The table below lists the maximum zone-centre phonon frequency without LO shift and formation energy of 7 crystals of four elements, calculated with PET-OMat-S in UPET.

| crystal | structure | max. phonon at Γ, no LO shift (cm⁻¹) | formation energy (eV/atom) |
|---|---|---|---|
| KBaAl2Au2 | Cm | 250.20 | −0.34 |
| Zr2CrMo5N8 | P2/m | 579.16 | −0.68 |
| Ge2Bi2Te3S2 | Cm | 295.16 | −0.12 |
| Ni5Ru3Si2Ge2 | P3m1 | 328.04 | −0.29 |
| ZnNiAuRh | F-43m | 190.16 | −0.09 |
| FeNi3PtRu3 | P-4m2 | 243.39 | 0.07 |
| TiNi2RuSi8 | P2/m | 415.50 | −0.28 |

The data suggest an inverse link between maximum zone-centre phonon frequency without LO shift and formation energy, in the sense that a lower formation energy is mostly found together with a higher maximum zone-centre phonon frequency without LO shift. Against this tendency, TiNi2RuSi8 has a higher maximum zone-centre phonon frequency without LO shift than KBaAl2Au2 (415.50 cm⁻¹ and 250.20 cm⁻¹) but a higher formation energy (−0.28 eV/atom and −0.34 eV/atom). Separating out the 4 crystals that contain nickel gives a mean formation energy of −0.15 eV/atom for this subset and −0.38 eV/atom for the others. The formation energy ranges from −0.68 eV/atom for Zr2CrMo5N8 to 0.07 eV/atom for FeNi3PtRu3.